Table of crystals that contain silicon with their Fermi velocities

The table lists the Fermi velocities of 9 crystals that contain silicon, calculated with PBEsol+SOC in VASP 6.6.1. PBEsol provides the relaxed crystal structures that these calculations start from. Unlike the other columns, the mean atomic mass comes from the formula alone, not from the calculations.

| crystal | structure | mean atomic mass (u) | mean Fermi velocity (×10⁵ m/s) |
|---|---|---|---|
| TaSiGe2 | R3m | 89 | 2.8 |
| Si2Sn | antifluorite | 58 | 10.9 |
| SiGe | NiAs type | 50 | 11.2 |
| ZrMoSi2 | R-3m | 61 | 3.5 |
| ZrSiGe2 | R3m | 66 | 2.0 |
| Si2GeC | P-4m2 | 35 | 5.2 |
| HfSiGe2 | R3m | 88 | 2.1 |
| ZrTaSi2 | R-3m | 82 | 4.2 |
| ZrNbSi2 | R-3m | 60 | 3.8 |

- The lowest Fermi velocity belongs to ZrSiGe2 (2.0 ×10⁵ m/s), the highest Fermi velocity to SiGe (11.2 ×10⁵ m/s).
- Crystals with a higher mean atomic mass mostly have a lower Fermi velocity.
- The tendency does not hold for TaSiGe2 and ZrSiGe2. Although TaSiGe2 has a higher mean atomic mass (89 u against 66 u), its Fermi velocity is higher than that of ZrSiGe2 (2.8 ×10⁵ m/s against 2.0 ×10⁵ m/s).
- If we average over the 4 crystals that contain zirconium, we obtain a Fermi velocity of 3.4 ×10⁵ m/s. The remaining crystals give 6.4 ×10⁵ m/s.